## A table of computed volume per atom and maximum zone-centre phonon frequency without LO shift for crystals of three elements

The table lists 10 crystals of three elements with their volume per atom and maximum zone-centre phonon frequency without LO shift. We calculated these values with SevenNet-l3i5+D3(BJ), using SevenNet.

```
crystal  structure  volume per atom (Å³)  max. phonon at Γ, no LO shift (cm⁻¹)
Sn2I3Br       P3m1                 38.64                                   145
KNbSe3         R3m                 27.18                                   263
CuAgBr2       P3m1                 25.55                                   184
CaSnO2        P4mm                 17.59                                   428
Cu5Cl4F     I4/mmm                 16.01                                   260
Sc3InO6         R3                 12.07                                   620
CaTiO3        P4mm                 11.77                                   639
AlCuF4        Cmmm                 11.77                                   625
AlIn3O6         R3                 11.73                                   632
Sc4InN5       R-3m                 11.51                                   689
```

In most cases, the crystals with a higher maximum zone-centre phonon frequency without LO shift have a smaller volume per atom. KNbSe3 and CuAgBr2 form an exception. KNbSe3 leads in maximum zone-centre phonon frequency without LO shift, with 263 cm⁻¹ against 184 cm⁻¹. Its volume per atom is larger nonetheless, with 27.18 Å³ against 25.55 Å³. Sn2I3Br has the largest volume per atom in the table, at 38.64 Å³. Sc4InN5 has the smallest, at 11.51 Å³. For the 3 crystals that contain indium, the volume per atom averages 11.77 Å³. For the others, it averages 21.22 Å³. A similar maximum zone-centre phonon frequency without LO shift does not imply a similar volume per atom here. KNbSe3 and Cu5Cl4F have maximum zone-centre phonon frequencies without LO shift of 263 cm⁻¹ and 260 cm⁻¹ but volumes per atom of 27.18 Å³ and 16.01 Å³.